Computed band gaps for crystals of three elements

The table collects the calculated band gaps of 14 crystals of three elements, obtained with HSEsol as implemented in VASP. The calculations were carried out on structures that had already been relaxed with PBE. The column of mean atomic masses is given by the formula of each crystal rather than by the calculations.

| crystal | band gap (eV) | mean atomic mass (u) |
|---|---|---|
| ZnGeN2 (P2_1/c) | 2.7 | 41.5 |
| AlCuTe2 (I-42d) | 1.9 | 86.4 |
| NaBiO2 (P6_3/mmc) | 1.1 | 66.0 |
| La3YO6 (P3m1) | 5.4 | 60.2 |
| Cu2AsCl (P3m1) | 0.0 | 59.4 |
| ScIn3O6 (R3) | 3.4 | 48.5 |
| ScTaO4 (P-4m2) | 4.0 | 48.3 |
| CdPtF6 (R-3) | 4.1 | 52.7 |
| MgAuN (half-Heusler) | 0.0 | 78.4 |
| KYC4 (C2/m) | 3.4 | 29.3 |
| CaMg7Si4 (P-43m) | 0.8 | 26.9 |
| ScIn3O6 (P-3m1) | 2.3 | 48.5 |
| TiPtGe (half-Heusler) | 1.6 | 105.2 |
| YAlN2 (R-3m) | 1.7 | 36.0 |

When the crystals are compared by band gap, no consistent pattern in the mean atomic mass emerges. When the table is divided into the 3 crystals that contain yttrium and the others, mean band gaps of 3.5 eV and 2.0 eV are found, respectively.